Crystals of three elements: minimum direct gaps

The values below are calculated, not measured. They give the minimum direct gaps of 8 crystals of three elements, from LDA runs in ABINIT 10.8.3. The structures used here come from an earlier relaxation with HSE06. The calculations do not give the mean atomic mass. We obtain it from the formula.

```
crystal,structure,minimum direct gap (eV),mean atomic mass (u)
ZrSiS4,I4_1/amd,1.611,41
YAsO3,R3m,4.390,42
MgSiO3,Cmcm,5.181,20
Sr2PbO4,I4/mmm,1.849,64
Mg3BN3,P4/mmm,0.577,18
CsRbS,P4/nmm,1.622,83
GaAsO3,R3m,3.134,39
Si5SnN8,Pm,3.292,27
```

Of all crystals here, MgSiO3 has the largest minimum direct gap. Its value is 5.181 eV. The smallest minimum direct gap belongs to Mg3BN3, with 0.577 eV. For these crystals, the minimum direct gap and the mean atomic mass do not seem to be related. Compare ZrSiS4 with CsRbS. Their minimum direct gap is close, 1.611 eV and 1.622 eV. But the mean atomic mass is 41 u for ZrSiS4 and 83 u for CsRbS. The minimum direct gap averages 3.639 eV over the 4 crystals that contain oxygen. Over the other crystals it averages 1.776 eV.